### Mean nearest-neighbour distance and surface energy computed for films that contain silicon

The table below lists the mean nearest-neighbour distance and surface energy of 17 films that contain silicon, all calculated with MACE-MPA-0 in MACE.

| crystal | crystal structure | film | mean nearest-neighbour distance (Å) | surface energy (J/m²) |
|---|---|---|---|---|
| PdSi(001) | P2_13 | 7.2 Å | 2.486 | 0.74 |
| CaSi2(11-20) | CdI2 type | 7.7 Å | 2.596 | 0.78 |
| CoPdSi2(100) | P2_1 | 9.2 Å | 2.374 | 1.11 |
| NiSi2(111) | fluorite | 9.3 Å | 2.314 | 1.13 |
| LaFeSi(100) | P4/nmm | 10.1 Å | 2.471 | 1.16 |
| Co2PdSi6(10-11) | P-3m1 | 6.2 Å | 2.302 | 1.19 |
| CoNiPdSi6(100) | Imm2 | 5.7 Å | 2.333 | 1.22 |
| Pd5PtSi3(010) | Amm2 | 5.6 Å | 2.411 | 1.41 |
| CoNi2Si6(10-10) | P-3m1 | 6.5 Å | 2.297 | 1.43 |
| MoSiGe(001) | Cmcm | 11.6 Å | 2.584 | 1.53 |
| ZnSiN2(11-20) | R-3m | 4.3 Å | 1.916 | 1.82 |
| Zr2Si(101) | I4/mcm | 10.3 Å | 2.723 | 1.89 |
| SiO2(001) | P4_12_12 | 8.8 Å | 1.598 | 1.90 |
| VSi2(0001) | P6_422 | 8.5 Å | 2.473 | 1.93 |
| CoNiSiGe(010) | Pmc2_1 | 11.8 Å | 2.284 | 1.97 |
| WMoSi4(100) | Cmmm | 9.1 Å | 2.540 | 2.07 |
| TiWSi4(110) | F222 | 6.0 Å | 2.485 | 2.36 |

Across this set, knowing the surface energy of a crystal says little about its mean nearest-neighbour distance. The largest mean nearest-neighbour distance in the table belongs to Zr2Si(101), at 2.723 Å, while SiO2(001) has the smallest, at 1.598 Å.